The table lists the substitution energy and change in volume per atom of 9 point defects in crystals that contain gallium. The values were calculated with PET-OMat-S+D3(BJ) in UPET 0.3.1.

```
crystal      crystal structure                      defect  substitution energy (eV)  change in volume (%)
Ga6SbAs5                    R3  Ge-doped, cell of 24 atoms                       1.1                  0.81
Ga2O3                     C2/m  Ca-doped, cell of 30 atoms                       0.4                  3.61
GaAl3N4                  Pm-3m  Zn-doped, cell of 32 atoms                       1.5                  1.11
Ga3As2P                   P3m1   C-doped, cell of 24 atoms                       2.6                 -4.01
Ga4TeSe3                  P3m1  Sn-doped, cell of 32 atoms                       0.9                  1.18
GaSe                  P6_3/mmc  Ni-doped, cell of 32 atoms                       1.9                 -1.16
AlGa5Sb2As4                 Cm  Ge-doped, cell of 24 atoms                       0.7                  0.43
GaAlAs2                  P-4m2  Cd-doped, cell of 32 atoms                       1.2                  1.32
GaAs               zinc blende  Fe-doped, cell of 54 atoms                       1.6                 -0.40
```

Of the crystals in the table, C-doped Ga3As2P has the highest substitution energy, at 2.6 eV. Ca-doped Ga2O3 has the lowest, at 0.4 eV. Most crystals with a higher substitution energy show a smaller change in volume per atom. Compare Cd-doped GaAlAs2 and Ge-doped AlGa5Sb2As4. The substitution energy is 1.2 eV for Cd-doped GaAlAs2 and 0.7 eV for Ge-doped AlGa5Sb2As4. The change in volume per atom is 1.32 % for Cd-doped GaAlAs2 and 0.43 % for Ge-doped AlGa5Sb2As4. So Cd-doped GaAlAs2 has the higher substitution energy but the larger change in volume per atom. All defects here are neutral, and their energies refer to atoms exchanged with the pure elements.